We calculated the minimum direct gap, ionisation energy and electron affinity of 15 sheets that contain antimony. The method was HSE06@PBE, and the program was GPAW. The results fill the table below. The atom positions and cell shapes come from an earlier relaxation with PBE+D3(BJ).

\begin{tabular}{lrrrr}
\hline
crystal & form & minimum direct gap (eV) & ionisation energy (eV) & electron affinity (eV) \\
\hline
Sb4Se3S3 & 3 layers & 0.51 & 5.32 & 4.840 \\
BiSb3Te4Se2 & 2 layers & 0.70 & 4.88 & 4.241 \\
Bi3SbTe6 & 2 layers & 0.80 & 5.01 & 4.238 \\
BiSbTe3 & turned 180°, Te over a deeper Te & 0.82 & 4.89 & 4.118 \\
In2Sb2Te3Se3 & 2 layers & 0.85 & 5.50 & 4.775 \\
Sb2Te3 & 2 layers & 0.96 & 4.74 & 3.899 \\
SbAsTe2Se & single layer & 1.19 & 4.96 & 3.908 \\
Sb2Se3 & 4 layers & 1.31 & 5.28 & 4.047 \\
BiSb3Te5Se & single layer & 1.33 & 5.11 & 4.074 \\
Sb4Se5S & 2 layers & 1.48 & 5.39 & 4.050 \\
Sb2SeSI2 & 2 layers & 2.15 & 6.49 & 4.369 \\
HgSbS3 & single layer & 2.19 & 6.85 & 4.672 \\
BiSbSe2I2 & single layer & 2.21 & 6.41 & 4.278 \\
SrSbSe3 & 2 layers & 2.39 & 6.44 & 4.396 \\
SbAsI6 & single layer & 2.78 & 6.39 & 3.693 \\
\hline
\end{tabular}

- The minimum direct gap and the ionisation energy tend to rise together. Where the minimum direct gap is larger, the ionisation energy is usually higher too.
- The tendency does not hold for Sb2Te3 and Sb4Se3S3. With 0.96 eV against 0.51 eV, Sb2Te3 has the larger minimum direct gap, but with 4.74 eV against 5.32 eV, its ionisation energy is lower.
- Likewise, compare BiSb3Te5Se with In2Sb2Te3Se3. The minimum direct gap is 1.33 eV for BiSb3Te5Se and 0.85 eV for In2Sb2Te3Se3. The ionisation energy is 5.11 eV for BiSb3Te5Se and 5.50 eV for In2Sb2Te3Se3. Here the crystal with the larger minimum direct gap has the ionisation energy that is lower.
- The 3 crystals that contain iodine have a mean ionisation energy of 6.43 eV. The others average 5.36 eV.